# Point defects in crystals that contain cadmium compared by gap between filled and empty levels and maximum atomic spin moment

Calculated with PBE+D3 in GPAW 26.7.0, the gap between filled and empty levels and maximum atomic spin moment of 8 point defects in crystals that contain cadmium are collected in the table below. Structures used here had been relaxed beforehand with PBE.

```
crystal    crystal structure                                                               defect  gap between filled and empty levels (eV)  max. spin moment of an atom (μB)
CsCdF3                  R-3m                        25% Au, +3% biaxial strain in the (111) plane                                      0.60                             0.600
CdSnO3                   R-3                                         Sn vacancy, cell of 29 atoms                                      0.07                             0.476
MgZnCdO3                P3m1                                         Zn vacancy, cell of 23 atoms                                      0.05                             0.236
MgCd2Te2S              I-4m2                                  Te-on-Cd antisite, cell of 30 atoms                                      0.02                             0.476
ZnCdTe2                P-4m2                      12.5% In, −2% biaxial strain in the (001) plane                                      0.00                             0.129
Cd3SiO5               P4/nmm                           Cd vacancy (5-fold site), cell of 35 atoms                                      0.00                             0.360
AlInCdO4                Imma                                  Cd-on-In antisite, cell of 28 atoms                                      0.00                             0.102
CdZnS2                 P-4m2  Bi-doped, −1.5% biaxial strain in the (001) plane, cell of 32 atoms                                      0.00                             0.165
```

Gap between filled and empty levels and maximum atomic spin moment tend to rise together here, with some exceptions. One exception: the Zn vacancy in MgZnCdO3 has the larger gap between filled and empty levels (0.05 eV against 0.02 eV for the Te-on-Cd antisite in MgCd2Te2S), yet its maximum atomic spin moment (0.236 μB) is smaller than that of the Te-on-Cd antisite in MgCd2Te2S (0.476 μB). Splitting the table, the 3 crystals that contain zinc average 0.177 μB in maximum atomic spin moment, while the remaining ones average 0.403 μB. Maximum atomic spin moment ranges from 0.102 μB for the Cd-on-In antisite in AlInCdO4 up to 0.600 μB for CsCdF3 with 25% Au.